For each of 6 crystals of three elements, the volume per atom and formation energy were calculated using PBEsol+D3(BJ) as implemented in Quantum ESPRESSO, and the results are collected in the following table.

```
crystal,structure,volume per atom (Å³),formation energy (eV/atom)
BeAuSb,P6_3mc,18.7,0.10
Mg3SbAs,Cmme,24.8,-0.31
B2PN,Cm,9.4,-0.44
CaLiH3,cubic perovskite,8.6,-0.63
BaLiH3,cubic perovskite,11.7,-0.66
Zn4Se3S,P-43m,20.8,-0.66
```

Mg3SbAs shows the largest volume per atom of all entries, 24.8 Å³. At the other end of the range lies CaLiH3, with 8.6 Å³. The data do not reveal any clear connection between the formation energy and the volume per atom.